### Comparing elastic constant C13 and transverse speed of sound in crystals that contain germanium

Here we look at 11 crystals that contain germanium. For each one, the table gives the elastic constant C13 and transverse speed of sound, calculated with PET-MAD-S 1.6 using UPET.

| crystal | structure | C13 (GPa) | transverse speed of sound (km/s) |
|---|---|---|---|
| NbW2Si5Ge | I4mm | 90.63 | 4.21 |
| Sc5GeTe4 | I4/m | 24.60 | 2.52 |
| Ti2Pt2SiGe | R3m | 112.22 | 2.69 |
| TaWSi2Ge2 | P4mm | 84.21 | 3.66 |
| GePb6C5 | R3 | 32.25 | 2.12 |
| GeSnPb4 | P3m1 | 24.39 | 1.38 |
| NbGe2 | I4/mmm | 49.78 | 4.04 |
| Mg2GeSnAs4 | I-4 | 43.96 | 2.43 |
| Ge3Sb4 | P6_3/m | 23.78 | 1.37 |
| HfGeN2 | P4/mmm | 114.35 | 3.34 |
| GeSn2S3 | P-3m1 | 43.73 | 2.56 |

Of all the crystals in the table, HfGeN2 has the highest elastic constant C13, at 114.35 GPa, and Ge3Sb4 has the lowest elastic constant C13, at 23.78 GPa. As a rule, crystals with a higher transverse speed of sound also have a higher elastic constant C13, though the rule does not hold in every case. One exception is given by NbGe2 and Ti2Pt2SiGe, with values of transverse speed of sound of 4.04 km/s and 2.69 km/s and values of elastic constant C13 of 49.78 GPa and 112.22 GPa. Here the crystal with the higher transverse speed of sound, NbGe2, has the lower elastic constant C13. Likewise, NbW2Si5Ge and HfGeN2 do not fit the tendency. The transverse speed of sound of NbW2Si5Ge (4.21 km/s) is higher than that of HfGeN2 (3.34 km/s), while the elastic constant C13 of NbW2Si5Ge (90.63 GPa) is lower than the elastic constant C13 of HfGeN2 (114.35 GPa). The 3 crystals that contain silicon have a mean elastic constant C13 of 95.69 GPa, while the rest have a mean of 44.60 GPa.